We used LAMMPS 22 Jul 2025 with rigid-ion Morse to calculate the volume per atom, density, Debye temperature and Poisson's ratio of 11 crystals that contain germanium, and the table summarizes what came out. Whether every one of these crystals can actually be made is not something these calculations show, and some are known only on paper.

| crystal | volume per atom (Å³) | density (g/cm³) | elastic Debye temperature (K) | Poisson's ratio |
|---|---|---|---|---|
| Si3GeO8 (C2) | 14.488 | 2.7 | 445 | −0.3179 |
| ZrGeO4 (P2/c) | 12.204 | 5.2 | 495 | 0.3675 |
| MgZnGeO4 (Cm) | 11.972 | 4.5 | 356 | 0.3856 |
| Zr3GeO8 (Cmmm) | 11.899 | 5.5 | 697 | 0.2942 |
| MgGeSnO5 (Amm2) | 11.812 | 5.2 | 560 | 0.3071 |
| MgGe2O5 (P-1) | 10.509 | 4.9 | 536 | 0.2261 |
| ZrGe3O8 (Cmmm) | 10.227 | 5.9 | 770 | 0.2693 |
| MgZn3Ge2O8 (R-3m) | 10.124 | 5.8 | 604 | 0.2864 |
| SiGe2SnO8 (P2) | 9.823 | 5.9 | 647 | 0.2833 |
| TiSi2Ge4SnO16 (Pmm2) | 9.576 | 5.6 | 774 | 0.2832 |
| MgGeO3 (Pnma) | 9.394 | 5.1 | 777 | 0.2590 |

MgGeO3 stands out with the highest Debye temperature, 777 K, whereas the lowest value, 356 K, is found for MgZnGeO4. On the whole, crystals with a higher Debye temperature tend to have a smaller volume per atom, although the trend is not without exceptions. Zr3GeO8 and MgGe2O5 go against this tendency: with a Debye temperature of 697 K, Zr3GeO8 exceeds MgGe2O5 (536 K) in this respect, yet its volume per atom, 11.899 Å³, is larger than that of MgGe2O5, 10.509 Å³. ZrGe3O8 likewise breaks the pattern when set beside SiGe2SnO8. With 770 K, its Debye temperature is higher than the 647 K of SiGe2SnO8, but its volume per atom (10.227 Å³) is larger than that of SiGe2SnO8 (9.823 Å³).